## Results on minimum direct gap, elastic constant C33 and elastic constant C12 for crystals of two elements

Calculations with CP2K at the optB88-vdW level have now been completed for 13 crystals of two elements, and the table gives their minimum direct gap, elastic constant C33 and elastic constant C12.

| crystal | structure | minimum direct gap (eV) | C33 (GPa) | C12 (GPa) |
|---|---|---|---|---|
| SnSe2 | CdI2 type | 0.44 | 27.54 | 26 |
| WO3 | P4/nmm | 0.57 | 197.41 | 194 |
| SnS2 | CdI2 type | 1.07 | 32.99 | 32 |
| ZrSe2 | CdI2 type | 1.10 | 37.71 | 24 |
| SiSe2 | CdI2 type | 1.11 | 33.91 | 35 |
| AuBr | P4_2/ncm | 1.27 | 24.66 | 21 |
| MoSe2 | P6_3/mmc | 1.31 | 45.90 | 42 |
| AuI | P4_2/ncm | 1.32 | 26.45 | 11 |
| GaN | wurtzite | 1.57 | 354.50 | 113 |
| AuCl | P4_2/ncm | 1.62 | 23.17 | 22 |
| HfS2 | P6_3mc | 1.94 | 40.86 | 29 |
| SiC | R-3m | 2.17 | 481.35 | 69 |
| HfO2 | rutile | 4.01 | 477.14 | 186 |

- Where the elastic constant C12 is higher, the elastic constant C33 is usually higher too.
- The trend does not hold for WO3 and SiC. Although WO3 has the higher elastic constant C12 (194 GPa against 69 GPa), its elastic constant C33 is lower: 197.41 GPa against 481.35 GPa.
- With one element moving down its group, the elastic constant C12 falls throughout: AuCl 22 GPa, AuBr 21 GPa, AuI 11 GPa.